## Crystals that contain aluminium compared by effective hole mass and band gap

We start from 20 crystals that contain aluminium. For each of them the table gives the effective hole mass and band gap, calculated at the SCAN level with GPAW. We did not relax the structures again, since they had already been relaxed with r2SCAN.

| crystal | structure | hole mass (mₑ) | band gap (eV) |
|---|---|---|---|
| AlGeP | P3m1 | 0.174 | 1.0 |
| AlGa2As2P | Imm2 | 0.198 | 1.7 |
| AlGaAg2Te4 | I-4 | 0.214 | 0.9 |
| Al5In3As4P4 | P1 | 0.270 | 1.7 |
| Al4GaInAs2P4 | C2 | 0.286 | 1.7 |
| Al2GaAsP2 | Imm2 | 0.291 | 1.8 |
| Al8As5P3 | Amm2 | 0.325 | 1.7 |
| Al6AsP5 | C222 | 0.344 | 1.8 |
| Al2Ga3InP6 | P3m1 | 0.354 | 1.5 |
| Al5AsP4 | Cm | 0.380 | 1.8 |
| YScAl2N4 | P4mm | 0.391 | 0.6 |
| YScAlN3 | Imm2 | 0.402 | 1.0 |
| Mg2AlCuTe4 | I-42m | 0.544 | 1.8 |
| Al2GaInS6 | R3 | 0.661 | 2.1 |
| GaAlN2 | P3m1 | 0.716 | 3.5 |
| YAlO3 | cubic perovskite | 0.759 | 3.4 |
| Mg2AlCuSe4 | I-42m | 0.956 | 1.9 |
| Zn2Al3InO8 | R-3m | 1.759 | 3.4 |
| CsAlS2 | C2/c | 1.918 | 4.1 |
| Cs2AlGaS4 | C2 | 2.063 | 3.7 |

The effective hole mass ranges from 0.174 mₑ for AlGeP to 2.063 mₑ for Cs2AlGaS4. Crystals with a larger band gap mostly have a larger effective hole mass as well, although this is a tendency rather than a strict rule. A counterexample is found in AlGa2As2P and YScAl2N4: 1.7 eV against 0.6 eV in band gap, so AlGa2As2P has the larger band gap, but 0.198 mₑ against 0.391 mₑ in effective hole mass, so its effective hole mass is smaller. Al2GaAsP2 and YScAlN3 likewise do not follow the pattern, because Al2GaAsP2 combines the larger band gap (1.8 eV versus 1.0 eV) with an effective hole mass that is smaller (0.291 mₑ versus 0.402 mₑ). If we take only the 3 crystals that contain sulfur, we find a mean effective hole mass of 1.547 mₑ, compared with 0.492 mₑ for all others.